## Formation energy, mean nearest-neighbour distance, Young's modulus and longitudinal speed of sound in crystals that contain indium

This table reports calculated formation energy, mean nearest-neighbour distance, Young's modulus and longitudinal speed of sound for 9 crystals that contain indium. The calculations used PBE in GPAW.

| crystal | formation energy (eV/atom) | mean nearest-neighbour distance (Å) | Young's modulus (GPa) | longitudinal speed of sound (km/s) |
|---|---|---|---|---|
| InN (zinc blende) | 0.11 | 2.18 | 136.78 | 5.4 |
| Al2In2As3P (Pmm2) | -0.37 | 2.50 | 84.99 | 4.9 |
| In2AsP (R3m) | -0.25 | 2.60 | 71.31 | 4.3 |
| InAs (zinc blende) | -0.25 | 2.67 | 65.37 | 3.9 |
| AlGaInSb3 (Imm2) | -0.15 | 2.72 | 62.85 | 3.9 |
| GaInSb2 (P-4m2) | -0.14 | 2.75 | 56.79 | 3.6 |
| InF3 (R-3c) | -2.49 | 2.10 | 46.54 | 3.2 |
| InTe (Pnnm) | -0.28 | 2.88 | 31.83 | 2.4 |
| In2TeS (Pmn2_1) | -0.37 | 2.64 | 27.95 | 2.4 |

A higher Young's modulus generally goes with a higher longitudinal speed of sound in this set. With 136.78 GPa, InN shows the highest Young's modulus of the crystals listed, whereas In2TeS shows the lowest Young's modulus, 27.95 GPa.